### Calculated formation energy, elastic constant C11 and elastic constant C33 for crystals that contain arsenic

We start from 18 crystals that contain arsenic. For each of them the table gives the formation energy, elastic constant C11 and elastic constant C33, calculated at the PET-MAD-S 1.6 level with UPET.

| crystal | structure | formation energy (eV/atom) | C11 (GPa) | C33 (GPa) |
|---|---|---|---|---|
| GaIn6As7 | R3m | -0.38 | 95.64 | 107.3 |
| Ga8Sb3As2P3 | P3m1 | -0.32 | 113.89 | 142.4 |
| Al4In4Sb3AsP4 | R3m | -0.37 | 104.08 | 112.1 |
| Mg2AsBr | R3m | -0.95 | 61.93 | 43.2 |
| Zr5As4 | P6_3/mcm | -1.15 | 230.02 | 157.9 |
| Lu4AsPSe3 | P-6m2 | -1.50 | 112.22 | 136.7 |
| BeSn2PbAs4 | I-4 | -0.02 | 60.34 | 64.1 |
| Na4AsF | R-3m | -1.18 | 36.31 | 78.5 |
| AlGa4Sb3As2 | R3m | -0.30 | 101.70 | 114.9 |
| NaAsNF | R3m | -1.01 | 128.70 | 102.6 |
| GaAs | P4/mmm | 0.31 | 121.94 | 77.3 |
| AlGa2AsN2 | P3m1 | -0.55 | 192.37 | 270.6 |
| AlGa2As3 | P3m1 | -0.50 | 126.58 | 134.8 |
| Al4InAs3P2 | R3m | -0.58 | 126.69 | 141.4 |
| TaAs | P-62m | 0.05 | 142.20 | 196.0 |
| Mg2Cu2AsP | P-6m2 | -0.39 | 165.97 | 100.3 |
| SrPd2GeAs | I4mm | -0.81 | 131.78 | 121.1 |
| AlB4As5 | R3m | -0.06 | 224.73 | 282.9 |

The formation energy ranges from -1.50 eV/atom for Lu4AsPSe3 to 0.31 eV/atom for GaAs. Knowing the elastic constant C33 of a crystal here tells us little about its formation energy. Although Lu4AsPSe3 and AlGa2As3 agree closely in elastic constant C33 (136.7 GPa and 134.8 GPa), the formation energy of Lu4AsPSe3 is -1.50 eV/atom and that of AlGa2As3 is -0.50 eV/atom.